Results for films with (10-10) faces: electron affinity, minimum direct gap and ionisation energy

In the table below are the electron affinity, minimum direct gap and ionisation energy of 10 films with (10-10) faces. These values were not taken from elsewhere but calculated by us with HSE06@PBE in GPAW. The geometries entering these calculations come from an earlier relaxation with PBEsol.

| crystal | crystal structure | film | electron affinity (eV) | minimum direct gap (eV) | ionisation energy (eV) |
|---|---|---|---|---|---|
| AgCl(10-10) | wurtzite | 14.6 Å | 4.718 | 2.765 | 7.483 |
| GaInO3(10-10) | P6_3/mmc | 8.6 Å | 4.694 | 2.814 | 7.380 |
| BP(10-10) | wurtzite | 13.8 Å | 4.098 | 2.204 | 5.308 |
| GaSb(10-10) | wurtzite | 14.9 Å | 3.773 | 1.163 | 4.672 |
| InP(10-10) | wurtzite | 3.6 Å | 3.265 | 2.421 | 5.685 |
| ZnTe(10-10) | – | 11 Å, Te at the surface | 3.063 | 2.563 | 5.626 |
| KTlCl2(10-10) | P-3m1 | 3.7 Å | 2.183 | 4.317 | 6.444 |
| CaMg3Zn2O6(10-10) | – | 10 Å, Ca at the surface | 2.098 | 2.128 | 4.219 |
| Li2HCl(10-10) | R-3m | 3.8 Å | 1.989 | 4.697 | 6.327 |
| MgO(10-10) | P6_3/mmc | 9.1 Å | 1.929 | 4.635 | 6.564 |

In most cases, the crystals whose minimum direct gap is larger are also those whose ionisation energy is higher. The comparison between Li2HCl(10-10) and AgCl(10-10) runs the other way. Although the minimum direct gap of Li2HCl(10-10) is larger, at 4.697 eV against 2.765 eV, its ionisation energy is lower, at 6.327 eV against 7.483 eV.

The 3 crystals that contain chlorine have a mean minimum direct gap of 3.926 eV, against 2.561 eV for the remaining ones. The minimum direct gap ranges from 1.163 eV for GaSb(10-10) up to 4.697 eV for Li2HCl(10-10).